# Films that contain arsenic: mean nearest-neighbour distance and surface energy

Calculated with SevenNet-l3i5 in SevenNet 0.13.0, the mean nearest-neighbour distance and surface energy of 8 films that contain arsenic are set out below.

\begin{tabular}{lrrrr}
\hline
crystal & crystal structure & film & mean nearest-neighbour distance (Å) & surface energy (J/m²) \\
\hline
SrZnAsF(100) & P4/nmm & 8.1 Å & 2.47 & 0.561 \\
Al2AsP(11-20) & P3m1 & 3.9 Å & 2.35 & 0.628 \\
NaFeAs(100) & P4/nmm & 7.9 Å & 2.50 & 0.560 \\
GaAs(110) & zinc blende & 16.3 Å & 2.47 & 0.544 \\
YZnAsO(100) & P4/nmm & 5.9 Å & 2.33 & 0.914 \\
AlAs(10-10) & wurtzite & 10.5 Å & 2.44 & 0.601 \\
AlIn2As3(100) & I-4m2 & 6.3 Å & 2.58 & 0.509 \\
Al2In3As3P2(010) & Cm & 4.1 Å & 2.44 & 0.496 \\
\hline
\end{tabular}

Of the crystals listed, YZnAsO(100) has the highest surface energy (0.914 J/m²) and Al2In3As3P2(010) the lowest surface energy (0.496 J/m²). The mean nearest-neighbour distances and surface energies broadly run in opposite directions: crystals with a larger mean nearest-neighbour distance mostly show a lower surface energy. One departure from the tendency involves NaFeAs(100) and Al2In3As3P2(010). Although NaFeAs(100) has the larger mean nearest-neighbour distance of the two, at 2.50 Å against 2.44 Å, its surface energy of 0.560 J/m² is higher than the 0.496 J/m² of Al2In3As3P2(010).